Calculated Fermi velocity and density of states near the Fermi level for crystals of three elements

The table below covers 11 crystals of three elements. The Fermi velocity and density of states near the Fermi level in it were calculated with PBEsol+SOC, using Elk. The structures weren't relaxed again. They had been relaxed with PBEsol before. The mean atomic mass column is just worked out from the formula of each crystal.

```
crystal                mean atomic mass (u)  mean Fermi velocity (×10⁵ m/s)  DOS within 0.2 eV of the Fermi level (states/eV per atom)
TiNiSb (half-Heusler)                 76.11                             2.5                                                        1.1
TiAlNi2 (Heusler)                     48.06                             2.9                                                        0.9
ZrAlCd2 (Heusler)                     85.76                             3.8                                                        0.9
MnIrSb (half-Heusler)                122.97                             4.4                                                        0.4
AlNi2Ag (Heusler)                     63.06                             5.1                                                        0.6
LiMgSb (half-Heusler)                 51.00                             5.6                                                        0.2
MgAuSb (half-Heusler)                114.35                             6.5                                                        0.2
MgAgSb (half-Heusler)                 84.64                             6.8                                                        0.2
ZrAlCu2 (Heusler)                     61.32                             7.2                                                        0.3
LiMgIn2 (F-43m)                       65.22                             9.2                                                        0.5
CuAuSn2 (P-3m1)                      124.48                            11.2                                                        0.3
```

For the density of states near the Fermi level, the 3 crystals that contain nickel give a mean of 0.9 states/eV per atom, and all the others a mean of 0.4 states/eV per atom. There's a tendency here in the other direction. Where the density of states near the Fermi level is higher, the Fermi velocity is usually lower. Not every crystal fits, though. LiMgIn2 has a density of states near the Fermi level of 0.5 states/eV per atom against 0.2 states/eV per atom for LiMgSb, but its Fermi velocity, at 9.2 ×10⁵ m/s, is higher than the 5.6 ×10⁵ m/s of LiMgSb.